## Point defects in crystals that contain selenium: gap between filled and empty levels, maximum atomic spin moment and maximum shift of a host atom from calculations

For 8 point defects in crystals that contain selenium we calculated the gap between filled and empty levels, maximum atomic spin moment and maximum shift of a host atom with r2SCAN in VASP 6.6.1, and the table collects the results.

| crystal | crystal structure | defect | gap between filled and empty levels (eV) | max. spin moment of an atom (μB) | max. shift of a host atom (Å) |
|---|---|---|---|---|---|
| Na2SeO4 | Fddd | Se-on-Na antisite, cell of 28 atoms | 1.14 | 0.52 | 0.43 |
| ZnBeSe2 | R3m | H interstitial, cell of 29 atoms | 1.06 | 0.26 | 0.12 |
| CaSeO4 | I4_1/a | Se vacancy, cell of 23 atoms | 0.88 | 0.49 | 1.25 |
| In2Se3 | P6_1 | Se-on-In antisite (4-fold site), cell of 30 atoms | 0.65 | 0.30 | 0.12 |
| Tl3AsSe3 | R3m | As-on-Se antisite, cell of 28 atoms | 0.06 | 0.27 | 0.10 |
| SnSe | rock salt | Sn-on-Se antisite, cell of 32 atoms | 0.00 | 0.01 | 0.02 |
| Mg4TeSe3 | P-43m | Mg vacancy, cell of 31 atoms | 0.00 | 0.33 | 0.43 |
| GaSe | – | Se-on-Ga antisite, sheet, cell of 36 atoms | 0.00 | 0.27 | 0.25 |

As a rough pattern, crystals with a larger maximum shift of a host atom also tend to have a larger maximum atomic spin moment, though not every pair follows it. One pair that breaks the pattern is the H interstitial in ZnBeSe2 and the As-on-Se antisite in Tl3AsSe3. The maximum shift of a host atom of the H interstitial in ZnBeSe2 is 0.12 Å and that of the As-on-Se antisite in Tl3AsSe3 is 0.10 Å, yet the maximum atomic spin moment of the H interstitial in ZnBeSe2, 0.26 μB, is smaller than the 0.27 μB of the As-on-Se antisite in Tl3AsSe3. The maximum shift of a host atom is largest for the Se vacancy in CaSeO4 (1.25 Å) and smallest for the Sn-on-Se antisite in SnSe (0.02 Å).